All values of degree of spin polarisation near the Fermi level and mean nearest-neighbour distance in this table come from PBEsol calculations performed with the unnamed code on 9 crystals of three elements.

| crystal | degree of spin polarisation (%) | mean nearest-neighbour distance (Å) |
|---|---|---|
| VMnB (Fmmm) | 1.30 | 2.17 |
| Co3Ni3Pd (R3m) | 70.45 | 2.44 |
| SrRuS3 (Imma) | 19.95 | 2.46 |
| Cr5Ni4Pt (P4/mmm) | 16.14 | 2.49 |
| Al2Ni5Pt (I4/mmm) | 34.28 | 2.53 |
| Fe2Ni3Pt3 (Pmmm) | 51.82 | 2.56 |
| Ti3Fe3Sn2 (P-6m2) | 5.26 | 2.62 |
| Fe2IrSn (F-43m) | 9.95 | 2.64 |
| LaMnZn2 (P4/mmm) | 12.97 | 2.76 |

Here the degree of spin polarisation near the Fermi level and the mean nearest-neighbour distance appear to be largely unrelated.